**Calculated maximum shift of a host atom and defect formation energy of lithium interstitials**

The table below listed the maximum shift of a host atom and defect formation energy of 19 lithium interstitials, all calculated with MACE-MPA-0 in MACE.

| crystal | crystal structure | defect | max. shift of a host atom (Å) | defect formation energy (eV) |
|---|---|---|---|---|
| InAlN2 | R-3m | Li interstitial, −0.5% biaxial strain in the (0001) plane, cell of 29 atoms | 0.27 | 2.073 |
| SiC | P6_3mc | Li interstitial, cell of 49 atoms | 0.07 | 1.626 |
| MgS | rock salt | Li interstitial, cell of 33 atoms | 0.25 | 0.914 |
| ZrHfO4 | P-4m2 | Li interstitial, cell of 25 atoms | 0.19 | 0.836 |
| GaAlN2 | P-4m2 | Li interstitial, cell of 33 atoms | 0.10 | 0.611 |
| Li6LaYBi4 | P2/m | Li interstitial, cell of 25 atoms | 0.43 | 0.471 |
| Ca2Mg4AsN3 | Cm | Li interstitial, cell of 51 atoms | 0.47 | 0.114 |
| AlGaIn2O6 | R3 | Li interstitial, cell of 41 atoms | 0.37 | −0.065 |
| SiGeSn2 | P3m1 | Li interstitial, cell of 37 atoms | 0.07 | −0.181 |
| GaAs | zinc blende | Li interstitial, cell of 33 atoms | 0.06 | −0.199 |
| Mg4TeSe2S | Cm | Li interstitial, cell of 33 atoms | 0.18 | −0.211 |
| Si2GeSn | P-4m2 | Li interstitial, cell of 33 atoms | 0.06 | −0.233 |
| ZrHfGe2O8 | I-4 | Li interstitial, cell of 25 atoms | 0.19 | −0.385 |
| Zn5CdO6 | P3m1 | Li interstitial, cell of 37 atoms | 0.22 | −0.394 |
| GeSn4Te5 | R-3m | Li interstitial, cell of 31 atoms | 0.25 | −0.684 |
| SnTe | rock salt | Li interstitial, cell of 33 atoms | 0.25 | −0.696 |
| Si3Ge3N8 | P-6 | Li interstitial, cell of 29 atoms | 0.15 | −0.919 |
| Si3GeO8 | C2 | Li interstitial, cell of 25 atoms | 0.28 | −0.981 |
| SiO2 | P1 | Li interstitial, cell of 25 atoms | 0.16 | −1.019 |

The 6 crystals that contain silicon had a mean maximum shift of a host atom of 0.13 Å, against 0.25 Å for the rest. We found no clear connection between maximum shift of a host atom and defect formation energy among these crystals. All defects were taken as neutral. Their energies referred to atoms exchanged with the pure elements.